We calculated the density and volume per atom of 7 crystals that contain silicon with PBE+D3(BJ), using the unnamed code, and collected the results in the table. Unlike the other columns, the mean atomic mass comes from the chemical formula, not from the calculations.

```
crystal	structure	density (g/cm³)	mean atomic mass (u)	volume per atom (Å³)
SiS2	2H-MoS2 type	2.92	30.74	17.5
RbSr2Si4	P4/mmm	2.93	53.29	30.2
Si3N4	P-43m	3.38	20.04	9.9
FeSi	P2_13	6.54	41.97	10.7
TaSi2	P6_222	9.26	79.04	14.2
RbSi2	I4/mmm	2.15	47.21	36.4
Si3N4	P6_3	3.18	20.04	10.4
```

- There is a clear tendency in the table. Crystals whose volume per atom is larger usually have a mean atomic mass that is higher.
- An exception is RbSi2: its volume per atom is larger than that of TaSi2 (36.4 Å³ against 14.2 Å³), yet its mean atomic mass is lower (47.21 u against 79.04 u).
- The largest volume per atom in the table belongs to RbSi2 (36.4 Å³), the smallest to Si3N4 (P-43m) (9.9 Å³).